We calculated mean nearest-neighbour distance and density for 12 crystals of three elements. The method was PET-OMat-S. The program was UPET. The results are listed below.

```
crystal    structure  mean nearest-neighbour distance (Å)  density (g/cm³)
Ta2CN          P-62m                               2.1126            13.55
Ta7NbC8         C2/m                               2.2328            13.43
InCu6Sn         Pmm2                               2.5738             8.29
VMoN2         P4/mmm                               2.1148             7.63
CeAg2Si2      I4/mmm                               2.6116             7.14
BaCuSn3         I4mm                               2.8739             6.71
Mg3Al2Pd3       Pmm2                               2.7409             5.61
HfSi2N4           Pm                               1.7854             5.52
AlIn5Sb6          Cm                               2.8126             5.20
NbCrO4          Cmmm                               2.0087             5.08
HfTi7Si8          Pm                               2.4965             5.02
Mg2ZnAs2        P3m1                               2.6380             4.26
```

The density does not follow the mean nearest-neighbour distance in any clear way here. Ta2CN and VMoN2 have nearly the same mean nearest-neighbour distance, 2.1126 Å and 2.1148 Å. Their densities differ clearly, at 13.55 g/cm³ and 7.63 g/cm³.